Calculated surface energy and mean nearest-neighbour distance of films with (11-20) faces that contain antimony

Calculations with MACE-MPA-0 in MACE have now been completed for 17 films with (11-20) faces that contain antimony, and the table presents the resulting surface energy and mean nearest-neighbour distance.

```
crystal            crystal structure    film  surface energy (J/m²)  mean nearest-neighbour distance (Å)
In5Sb2AsP2(11-20)                R3m   4.4 Å                   0.35                                2.614
Sb(11-20)                       R-3m  13.1 Å                   0.37                                2.877
GaIn4Sb5(11-20)                  R3m   9.3 Å                   0.38                                2.791
HgSbTe2(11-20)                 P-6m2   7.7 Å                   0.04                                2.857
AuSbTe2(11-20)                   R3m   6.2 Å                   0.32                                2.809
CaCuSb(11-20)               P6_3/mmc   6.6 Å                   0.85                                2.739
Al4BiSbAs2(11-20)                R3m  10.7 Å                   0.46                                2.520
Cd2AgAuSb2(11-20)                R3m   4.7 Å                   0.34                                2.761
SrIn2SbP(11-20)               P6_3mc   6.6 Å                   0.50                                2.761
GaBSb2(11-20)                   P3m1   6.0 Å                   0.21                                2.279
GaInSbN(11-20)                   R3m   7.8 Å                   0.29                                2.164
Al3SbAsP(11-20)                 P3m1   6.2 Å                   0.55                                2.422
ZnSnSb2(11-20)                   R3m   8.9 Å                   0.34                                2.717
CdSnSb2(11-20)                   R3m   9.4 Å                   0.30                                2.828
Ni2SbAs(11-20)                 P-6m2  11.3 Å                   0.86                                2.447
Al2SbP(11-20)                    R3m  10.3 Å                   0.51                                2.422
Na2LiSbO4(11-20)               P-6m2   9.0 Å                   0.31                                2.007
```

The mean nearest-neighbour distance ranges from 2.007 Å for Na2LiSbO4(11-20) to 2.877 Å for Sb(11-20). No clear relation between mean nearest-neighbour distance and surface energy is apparent in this table. Although the mean nearest-neighbour distance of CaCuSb(11-20) (2.739 Å) is close to that of SrIn2SbP(11-20) (2.761 Å), their surface energies differ markedly, at 0.85 J/m² and 0.50 J/m².